**Band gaps across crystals of space group I4_1md**

For 15 crystals of space group I4_1md we calculated the band gaps with LAK in VASP, and the results are gathered in the table below. Before these calculations, all structures were relaxed with r2SCAN. The mean atomic mass is not a result of the calculations but follows directly from the chemical formula.

| crystal | mean atomic mass (u) | band gap (eV) |
|---|---|---|
| HfSiO4 | 45 | 4.109 |
| ScTaO4 | 48 | 3.882 |
| TaAlO4 | 45 | 3.386 |
| HfSnO4 | 60 | 3.282 |
| CaMgHN | 20 | 2.043 |
| MoPbO4 | 61 | 1.397 |
| WSiO4 | 46 | 0.944 |
| TaVO4 | 49 | 0.703 |
| NbN | 53 | 0.649 |
| TiTaO4 | 49 | 0.216 |
| TiMoN | 53 | 0.000 |
| TaAs | 128 | 0.000 |
| YRhAs | 89 | 0.000 |
| LaRhAs | 106 | 0.000 |
| TaP | 106 | 0.000 |

- Splitting the table helps here: the 8 crystals that contain oxygen reach a mean band gap of 2.240 eV, and the remaining ones 0.385 eV.
- On the whole, the mean atomic mass runs against the band gap: where the band gap is larger, the mean atomic mass tends to be lower.
- One exception to this is MoPbO4, which has a larger band gap than TiTaO4 (1.397 eV against 0.216 eV), yet its mean atomic mass of 61 u is higher than the 49 u of TiTaO4.